### Density, formation energy and density of states near the Fermi level of crystals that contain sulfur

Calculated values of density, formation energy and density of states near the Fermi level are given for 19 crystals that contain sulfur. The calculations used rVV10 in the unnamed plane-wave code.

```json
[
  {"crystal": "NbSeS", "structure": "R3m", "density (g/cm³)": 5.3, "formation energy (eV/atom)": -0.983, "DOS within 0.2 eV of the Fermi level (states/eV per atom)": 0.98},
  {"crystal": "ZrVTe2S2", "structure": "P-6m2", "density (g/cm³)": 5.6, "formation energy (eV/atom)": -0.688, "DOS within 0.2 eV of the Fermi level (states/eV per atom)": 0.90},
  {"crystal": "CrReS4", "structure": "P-6m2", "density (g/cm³)": 5.9, "formation energy (eV/atom)": -0.548, "DOS within 0.2 eV of the Fermi level (states/eV per atom)": 0.64},
  {"crystal": "TaSbS4", "structure": "P-6m2", "density (g/cm³)": 5.5, "formation energy (eV/atom)": -0.525, "DOS within 0.2 eV of the Fermi level (states/eV per atom)": 0.64},
  {"crystal": "ReMoSe3S", "structure": "P3m1", "density (g/cm³)": 7.5, "formation energy (eV/atom)": -0.391, "DOS within 0.2 eV of the Fermi level (states/eV per atom)": 0.59},
  {"crystal": "TiSnS4", "structure": "P-6m2", "density (g/cm³)": 3.8, "formation energy (eV/atom)": -0.719, "DOS within 0.2 eV of the Fermi level (states/eV per atom)": 0.55},
  {"crystal": "HfVS4", "structure": "C2/m", "density (g/cm³)": 4.9, "formation energy (eV/atom)": -1.274, "DOS within 0.2 eV of the Fermi level (states/eV per atom)": 0.49},
  {"crystal": "TaWSe3S", "structure": "P3m1", "density (g/cm³)": 8.2, "formation energy (eV/atom)": -0.673, "DOS within 0.2 eV of the Fermi level (states/eV per atom)": 0.44},
  {"crystal": "TaMoS4", "structure": "P-6m2", "density (g/cm³)": 5.8, "formation energy (eV/atom)": -1.047, "DOS within 0.2 eV of the Fermi level (states/eV per atom)": 0.43},
  {"crystal": "MoS3", "structure": "Cmcm", "density (g/cm³)": 3.5, "formation energy (eV/atom)": -0.325, "DOS within 0.2 eV of the Fermi level (states/eV per atom)": 0.42},
  {"crystal": "Ti2NbSe2S4", "structure": "P3m1", "density (g/cm³)": 4.2, "formation energy (eV/atom)": -1.226, "DOS within 0.2 eV of the Fermi level (states/eV per atom)": 0.39},
  {"crystal": "Pt2TeSe2S", "structure": "P3m1", "density (g/cm³)": 8.8, "formation energy (eV/atom)": -0.338, "DOS within 0.2 eV of the Fermi level (states/eV per atom)": 0.33},
  {"crystal": "TaWMoS6", "structure": "Cm", "density (g/cm³)": 6.4, "formation energy (eV/atom)": -1.008, "DOS within 0.2 eV of the Fermi level (states/eV per atom)": 0.32},
  {"crystal": "ReSn2S6", "structure": "P-3m1", "density (g/cm³)": 5.2, "formation energy (eV/atom)": -0.380, "DOS within 0.2 eV of the Fermi level (states/eV per atom)": 0.27},
  {"crystal": "VCrS4", "structure": "P-6m2", "density (g/cm³)": 3.7, "formation energy (eV/atom)": -0.865, "DOS within 0.2 eV of the Fermi level (states/eV per atom)": 0.27},
  {"crystal": "Ti2MnSe2S4", "structure": "P3m1", "density (g/cm³)": 4.0, "formation energy (eV/atom)": -1.076, "DOS within 0.2 eV of the Fermi level (states/eV per atom)": 0.23},
  {"crystal": "WSn2S6", "structure": "P-3m1", "density (g/cm³)": 5.2, "formation energy (eV/atom)": -0.462, "DOS within 0.2 eV of the Fermi level (states/eV per atom)": 0.21},
  {"crystal": "Cd2SeS", "structure": "P4/nmm", "density (g/cm³)": 6.2, "formation energy (eV/atom)": -0.555, "DOS within 0.2 eV of the Fermi level (states/eV per atom)": 0.19},
  {"crystal": "ZrHfTeS3", "structure": "Cm", "density (g/cm³)": 5.4, "formation energy (eV/atom)": -1.465, "DOS within 0.2 eV of the Fermi level (states/eV per atom)": 0.11}
]
```

The density of states near the Fermi level of NbSeS is the highest in the table, at 0.98 states/eV per atom, and that of ZrHfTeS3 the lowest, at 0.11 states/eV per atom. Sorting by density does not bring the density of states near the Fermi level into any clear order. NbSeS (5.3 g/cm³) and ReSn2S6 (5.2 g/cm³) differ little in density. Their density of states near the Fermi level, however, is 0.98 states/eV per atom and 0.27 states/eV per atom respectively.